Listed here are 6 crystals of two elements with their formation energy and Debye temperature, all calculated at the MACE-MPA-0 level using MACE 0.3.16.

| crystal | structure | formation energy (eV/atom) | elastic Debye temperature (K) |
|---|---|---|---|
| CsP2 | cubic Laves | 0.45 | 270.1 |
| FeCu | P4/mmm | 0.15 | 372.6 |
| MnRu3 | Pmmm | 0.07 | 516.1 |
| Co4Pd | C2/m | 0.06 | 456.0 |
| FeIr7 | Fm-3m | -0.03 | 441.9 |
| Al2O3 | R-3c | -3.17 | 976.8 |

Crystals with a higher formation energy tend to have a lower Debye temperature. Compare MnRu3 and FeIr7: 0.07 eV/atom against -0.03 eV/atom for the formation energy, but 516.1 K against 441.9 K for the Debye temperature, so the Debye temperature of MnRu3 is higher despite its higher formation energy. The formation energy ranges from -3.17 eV/atom for Al2O3 to 0.45 eV/atom for CsP2.